Films that contain strontium: work function and density of states near the Fermi level

Here you find calculated work function and density of states near the Fermi level for 8 films that contain strontium. The method is PBEsol, and the program is CP2K 2026.2. The crystal structures were relaxed beforehand with another method, r2SCAN.

```
crystal         crystal structure    film  work function (eV)  DOS within 0.2 eV of the Fermi level (states/eV per atom)
Sr2AlO4(001)               I4/mmm   6.2 Å                4.06                                                       1.08
SrCu2Sb2(100)              P4/nmm   9.0 Å                4.02                                                       0.42
SrAlGe(11-20)               P-6m2  12.9 Å                3.68                                                       0.38
SrCu2As2(100)              I4/mmm   4.1 Å                3.48                                                       0.45
SrPdP(11-20)             P6_3/mmc   6.1 Å                3.37                                                       0.99
SrPt2Si(11-20)             P6_222   4.1 Å                3.16                                                       0.36
SrHf5(110)                   P2/m   5.6 Å                2.67                                                       1.24
Sr2VO4(001)                I4/mmm   6.3 Å                1.78                                                       0.40
```

Of all crystals in the table, Sr2AlO4(001) has the largest work function (4.06 eV). Sr2VO4(001) has the smallest work function (1.78 eV). Plot density of states near the Fermi level against work function for these crystals. The points show no clear pattern. Similar work function does not mean similar density of states near the Fermi level. Sr2AlO4(001) has 4.06 eV and SrCu2Sb2(100) has 4.02 eV. But the density of states near the Fermi level is 1.08 states/eV per atom for Sr2AlO4(001) and 0.42 states/eV per atom for SrCu2Sb2(100).